Using VASP, we computed the maximum atomic spin moment, density and volume per atom of 11 crystals that contain bismuth at the PBEsol level. The results are listed in the table. The mean atomic mass is included for reference and is fixed by the formula, independent of the calculations.

| crystal | max. spin moment of an atom (μB) | density (g/cm³) | volume per atom (Å³) | mean atomic mass (u) |
|---|---|---|---|---|
| Gd2Bi4IClO8 (I4/mmm) | 6.776 | 8.52 | 17.557 | 90.05 |
| SrMnBi2 (I4/mmm) | 3.718 | 8.21 | 28.347 | 140.13 |
| ScMnFeBiO6 (R3) | 3.491 | 6.99 | 10.949 | 46.07 |
| MnPdBiSb (P3m1) | 3.363 | 9.75 | 20.958 | 123.02 |
| NdCu2BiSe2O2 (P4mm) | 2.899 | 8.31 | 16.735 | 83.78 |
| ErNiBi (half-Heusler) | 2.596 | 11.08 | 21.721 | 144.98 |
| Fe6PbBi (P-6m2) | 2.445 | 10.66 | 14.627 | 93.91 |
| LaScRuBiO6 (R3) | 0.745 | 7.80 | 12.559 | 58.99 |
| Ce2BiO2 (I4/mmm) | 0.536 | 8.58 | 20.164 | 104.24 |
| YGaRu3Bi (P-6m2) | 0.231 | 10.04 | 18.487 | 111.80 |
| K3VBi2O9 (P4/mmm) | 0.152 | 5.92 | 13.661 | 48.68 |

A higher mean atomic mass is, for most of the crystals, accompanied by a higher density. For SrMnBi2 and Fe6PbBi the trend is reversed: SrMnBi2 has the higher mean atomic mass of the two (140.13 u against 93.91 u), while its density is lower (8.21 g/cm³ against 10.66 g/cm³). Although the atoms in SrMnBi2 are heavier than those in Fe6PbBi, each occupies more space, 28.347 Å³ compared with 14.627 Å³. Density being mean atomic mass over volume per atom, this larger volume is what makes SrMnBi2 the less dense crystal. The mean density is 7.69 g/cm³ among the 6 crystals that contain oxygen and 9.95 g/cm³ among the remaining ones.

The calculations leave open whether all of the crystals considered can be made, as some of them exist only on paper.